## Shear modulus and volume per atom for a set of crystals of three elements

I run vdW-DF calculations in SIESTA for 14 crystals of three elements, and the table shows the resulting shear modulus and volume per atom.

| crystal | shear modulus (GPa) | volume per atom (Å³) |
|---|---|---|
| HfNbC2 (P4/mmm) | 190.4 | 12.221 |
| ZrNbC2 (P4/mmm) | 180.9 | 12.452 |
| KTaO3 (cubic perovskite) | 123.2 | 13.281 |
| PbTiO3 (cubic perovskite) | 89.4 | 12.881 |
| ZnSiN2 (R3m) | 85.8 | 11.162 |
| HfPbO3 (cubic perovskite) | 84.5 | 14.799 |
| SnPbO3 (cubic perovskite) | 78.0 | 14.867 |
| PbZrO3 (cubic perovskite) | 76.0 | 15.125 |
| TaHgO3 (cubic perovskite) | 68.1 | 13.383 |
| TaZnO3 (cubic perovskite) | 63.3 | 12.922 |
| Al2PN (P3m1) | 60.8 | 15.807 |
| TaCdO3 (cubic perovskite) | 60.2 | 13.286 |
| LiIn2Ir (Heusler) | 30.7 | 18.394 |
| LaZnAg (P-6m2) | 20.6 | 25.278 |

The shear modulus ranges from 20.6 GPa for LaZnAg up to 190.4 GPa for HfNbC2. I see a tendency for the volume per atom to be smaller in crystals whose shear modulus is higher. Against this tendency, HfPbO3 has a higher shear modulus than TaZnO3 (84.5 GPa against 63.3 GPa) and yet a larger volume per atom (14.799 Å³ against 12.922 Å³). One more counterexample involves TaCdO3 and PbZrO3. For TaCdO3 the shear modulus is 60.2 GPa, and for PbZrO3 it is 76.0 GPa, so PbZrO3 has the higher shear modulus, but the volume per atom of PbZrO3 (15.125 Å³) is larger than that of TaCdO3 (13.286 Å³).